Calculated maximum zone-centre phonon frequency without LO shift, minimum optical phonon frequency and volume per atom of crystals that contain palladium

Using VASP at the PBE level, we obtain the maximum zone-centre phonon frequency without LO shift, minimum optical phonon frequency and volume per atom of 7 crystals that contain palladium, listed in the table.

```
crystal     structure  max. phonon at Γ, no LO shift (cm⁻¹)  min. optical phonon at Γ (cm⁻¹)  volume per atom (Å³)
Li2PdH4        I4/mmm                               1885.86                              204                 9.466
ZrPdSn   half-Heusler                                188.50                              168                21.758
Pd2Si          I4/mmm                                310.96                              155                15.681
PdPt3      Cu3Au type                                197.28                              119                15.493
YPdGe    half-Heusler                                172.53                              113                22.151
Co3Pd      Cu3Au type                                229.01                               89                12.108
Sc2PdPt       Heusler                                240.72                               66                18.092
```

Among the crystals, YPdGe reaches the largest volume per atom with 22.151 Å³, while Li2PdH4 shows the smallest volume per atom with 9.466 Å³. Crystals with a larger volume per atom mostly have a lower maximum zone-centre phonon frequency without LO shift. A case that does not fit is the comparison of Pd2Si (volume per atom 15.681 Å³, maximum zone-centre phonon frequency without LO shift 310.96 cm⁻¹) with Co3Pd (volume per atom 12.108 Å³, maximum zone-centre phonon frequency without LO shift 229.01 cm⁻¹), where the larger volume per atom is accompanied by a higher maximum zone-centre phonon frequency without LO shift. Another exception concerns Sc2PdPt and PdPt3. The volume per atom of Sc2PdPt reaches 18.092 Å³, while that of PdPt3 is 15.493 Å³, but the maximum zone-centre phonon frequency without LO shift of Sc2PdPt is higher at 240.72 cm⁻¹ compared with 197.28 cm⁻¹ for PdPt3.